## Calculation record: distance to the site's neighbours, substitution energy and density of states near the Fermi level of cadmium-doped crystals

This table contains 6 cadmium-doped crystals. For each, the distance to the site's neighbours, substitution energy and density of states near the Fermi level were calculated with PBEsol in the unnamed plane-wave code.

```
crystal,crystal structure,defect,mean distance to neighbours (Å),substitution energy (eV),DOS within 0.4 eV of the Fermi level (states/eV per atom)
CaPd5,P6/mmm,"Cd-doped, cell of 36 atoms",3.25,2.32,0.830
Ga4SbAs2N,Pmm2,"Cd-doped, cell of 32 atoms",2.40,-0.07,0.074
AlAs,rock salt,"Cd-doped, cell of 32 atoms",2.74,0.72,0.393
Ga3In5Ir4,P-43m,"Cd-doped, cell of 24 atoms",2.76,0.60,0.427
In3Pd2,P-3m1,"Cd-doped, cell of 30 atoms",2.77,0.21,0.282
LiHg3,P6_3/mmc,"Cd-doped, +1.2% biaxial strain in the (0001) plane, cell of 24 atoms",3.11,1.02,0.282
```

The substitution energy and the distance to the site's neighbours tend to rise together: where the substitution energy is higher, the distance to the site's neighbours is mostly larger as well. Compared with Cd-doped In3Pd2, Cd-doped AlAs has a higher substitution energy (0.72 eV against 0.21 eV) but a distance to the site's neighbours that is smaller (2.74 Å against 2.77 Å). This pair runs against the tendency. Cd-doped CaPd5 shows the largest distance to the site's neighbours in the table, 3.25 Å. The smallest distance to the site's neighbours, 2.40 Å, belongs to Cd-doped Ga4SbAs2N. Each defect is neutral, and its energy assumes that atoms are exchanged with the pure elements.